Poisson's ratio and mean nearest-neighbour distance across crystals with the Heusler structure

The table below lists 10 crystals with the Heusler structure with their Poisson's ratio and mean nearest-neighbour distance, all calculated with PET-OMAD-S in UPET 0.3.1.

\begin{tabular}{lrr}
\hline
crystal & Poisson's ratio & mean nearest-neighbour distance (Å) \\
\hline
LiAg2Ge & 0.3627 & 2.73 \\
VGaNi2 & 0.4143 & 2.48 \\
LiLuCu2 & 0.4584 & 2.77 \\
LiZnCu2 & 0.3857 & 2.50 \\
LuTlCu2 & 0.3459 & 2.82 \\
ZrGaNi2 & 0.4214 & 2.61 \\
ScInAg2 & 0.3536 & 2.89 \\
HfAlAu2 & 0.4324 & 2.83 \\
LiCd2Pt & 0.3884 & 2.79 \\
TiInAu2 & 0.4186 & 2.84 \\
\hline
\end{tabular}

The Poisson's ratio does not follow the mean nearest-neighbour distance in any clear way across these crystals. A close match in mean nearest-neighbour distance does not mean a close Poisson's ratio. LuTlCu2 and HfAlAu2 have 2.82 Å and 2.83 Å, but 0.3459 and 0.4324. VGaNi2 sits at the low end with a mean nearest-neighbour distance of 2.48 Å, and ScInAg2 at the high end with 2.89 Å.